Below are the effective hole mass, effective electron mass, formation energy and volume per atom of 16 crystals that contain gallium. The values come from LDA calculations done in CP2K 2026.2, not from measurement.

\begin{tabular}{lrrrrr}
\hline
crystal & structure & hole mass (mₑ) & electron mass (mₑ) & formation energy (eV/atom) & volume per atom (Å³) \\
\hline
GaAgSeS & I2\_12\_12\_1 & 0.20 & 0.07 & -0.508 & 22.01 \\
AlGaIn2S6 & R3 & 0.62 & 0.10 & -0.818 & 19.30 \\
Al5GaAs3P3 & Pmm2 & 0.26 & 0.33 & -0.527 & 21.10 \\
Al3Ga4As7 & R3m & 0.14 & 0.06 & -0.401 & 22.26 \\
Y2ScGaN4 & C2/m & 0.50 & 0.26 & -1.664 & 12.08 \\
GaCd2AgS4 & I-42m & 0.32 & 0.10 & -0.639 & 22.39 \\
ZnGa2Se4 & I-4 & 0.24 & 0.12 & -0.629 & 22.92 \\
AlGa3SbP3 & Pmm2 & 0.19 & 0.17 & -0.336 & 21.65 \\
Sc3GaIn2N6 & P3m1 & 0.59 & 0.27 & -1.215 & 13.70 \\
YGaO3 & R3c & 2.42 & 0.48 & -3.015 & 10.96 \\
Sc2Al2GaSb5 & Imm2 & 0.35 & 0.80 & -0.255 & 30.19 \\
MgScGaSnN4 & Pm & 0.72 & 0.24 & -0.950 & 13.03 \\
GaAlAs2 & P-4m2 & 0.16 & 0.07 & -0.412 & 22.27 \\
GaInS2 & P3m1 & 0.25 & 0.14 & -0.672 & 22.66 \\
YAl2Ga2InN6 & C2 & 1.16 & 0.24 & -1.102 & 12.37 \\
Sc2Al2GaP5 & Imm2 & 0.51 & 0.82 & -0.683 & 21.65 \\
\hline
\end{tabular}

The largest volume per atom belongs to Sc2Al2GaSb5, at 30.19 Å³. The smallest belongs to YGaO3, at 10.96 Å³. As a rule, the formation energy tends to be higher where the volume per atom is larger. Compare GaInS2 and AlGa3SbP3: GaInS2 has a larger volume per atom, 22.66 Å³ against 21.65 Å³, and still its formation energy of -0.672 eV/atom is lower than the -0.336 eV/atom of AlGa3SbP3. The mean volume per atom is 11.80 Å³ among the 3 crystals that contain yttrium and 21.16 Å³ among all others.